Ionisation energy, electron affinity and minimum direct gap across films that contain arsenic

We calculated ionisation energy, electron affinity and minimum direct gap for 14 films that contain arsenic with PBE, using GPAW. The table gives the results. Structural relaxation preceded these calculations and was done with PBEsol.

| crystal | crystal structure | film | ionisation energy (eV) | electron affinity (eV) | minimum direct gap (eV) |
|---|---|---|---|---|---|
| GaAlAs2(010) | Cm | 10.1 Å | 5.0 | 4.2 | 1.25 |
| SrZn2SbAs(11-20) | P3m1 | 8.7 Å | 3.8 | 3.1 | 0.77 |
| Ga5As3P2(100) | Imm2 | 7.9 Å | 5.0 | 3.9 | 1.13 |
| Al2AsP(010) | Pmc2_1 | 6.8 Å | 5.3 | 3.9 | 1.60 |
| Ga5As2P3(110) | – | 10 Å, As at the surface | 4.9 | 4.1 | 1.61 |
| Al5As4P(100) | I-4 | 17.8 Å | 4.8 | 4.4 | 0.67 |
| In3SbAsP(100) | Imm2 | 10.9 Å | 4.6 | 4.1 | 0.53 |
| CdSnAs2(110) | I-42d | 6.5 Å | 4.9 | 4.7 | 0.59 |
| GaAs(10-10) | – | 10 Å, As at the surface | 4.8 | 3.8 | 1.09 |
| Al4Ga2Sb3As3(11-20) | – | 9 Å, As at the surface | 4.9 | 4.1 | 0.89 |
| Ga3AsP2(11-20) | P3m1 | 3.9 Å | 5.5 | 3.7 | 1.98 |
| LiZnSnAs2(11-20) | – | 8 Å, Zn at the surface | 4.5 | 4.3 | 0.38 |
| Al3In3SbAs3P2(10-10) | P31m | 18.6 Å | 4.8 | 3.7 | 1.07 |
| Ga2AsN(11-20) | R3m | 5.4 Å | 4.8 | 4.5 | 0.56 |

A higher ionisation energy generally goes with a larger minimum direct gap in this set. CdSnAs2(110) departs from this. Its ionisation energy is higher than that of GaAs(10-10) (4.9 eV against 4.8 eV), yet its minimum direct gap is smaller (0.59 eV against 1.09 eV). The mean minimum direct gap is 1.23 eV for the 7 crystals that contain phosphorus and 0.79 eV for the remainder. Of the crystals listed, Ga3AsP2(11-20) has the largest minimum direct gap (1.98 eV) and LiZnSnAs2(11-20) the smallest minimum direct gap (0.38 eV).